A table of maximum zone-centre phonon frequency without LO shift, minimum optical phonon frequency and formation energy for crystals that contain titanium

The table lists the maximum zone-centre phonon frequency without LO shift, minimum optical phonon frequency and formation energy of 9 crystals that contain titanium, all calculated with PBEsol in VASP.

```
crystal           max. phonon at Γ, no LO shift (cm⁻¹)  min. optical phonon at Γ (cm⁻¹)  formation energy (eV/atom)
Ti3InGe (Pm-3m)                                    479                          -104.76                       0.132
SrTiO3 (Amm2)                                      543                           -25.33                      -3.285
ZrTiS2 (P4mm)                                      356                            45.98                      -1.485
TiSnS4 (I-4)                                       421                            72.94                      -0.668
Ti2NiRh (P4/mmm)                                   303                            77.67                      -0.561
TiZnBi2O6 (R3)                                     672                            90.15                      -1.897
TiNbAl6 (C2/m)                                     354                           162.97                      -0.420
TiAl2 (Cmcm)                                       345                           173.07                      -0.352
TiVC2 (P-6m2)                                      748                           324.05                      -0.608
```

For these crystals, there is no evident connection between the minimum optical phonon frequency and the formation energy. The phonon frequencies are listed in the table, where an imaginary frequency appears as a negative value. A structure with such a value is not stable in this form.